The following table gathers calculated values of the gap between filled and empty levels and defect formation energy for 6 point defects in crystals that contain sulfur. All of them come from r2SCAN+D3(BJ) calculations carried out in VASP 6.6.1.

| crystal | crystal structure | defect | gap between filled and empty levels (eV) | defect formation energy (eV) |
|---|---|---|---|---|
| Zr2TiSe4S2 | P3m1 | Zr vacancy (next to 3 S and 3 Se), cell of 35 atoms | 0.172 | 7.0 |
| WS2 | P6_3/mmc | Ar interstitial, cell of 25 atoms | 0.854 | 3.5 |
| Al3Ga5Se4S4 | P3m1 | Ga-on-S antisite (site 2 of 4), cell of 48 atoms | 0.000 | 3.5 |
| In6Se5S | Cm | In vacancy (site 2 of 6), cell of 35 atoms | 0.000 | 2.9 |
| Mo4Se7S | Pm | H interstitial, cell of 25 atoms | 0.000 | 1.2 |
| GaIn3Se3S | P3m1 | S-on-Se antisite (site 3 of 3), cell of 32 atoms | 0.936 | -0.2 |

Knowing the defect formation energy of a crystal here tells us little about its gap between filled and empty levels, since the two do not appear to be related in any clear way.

Here the defects carry no charge, and their energies assume that atoms are exchanged with the pure elements.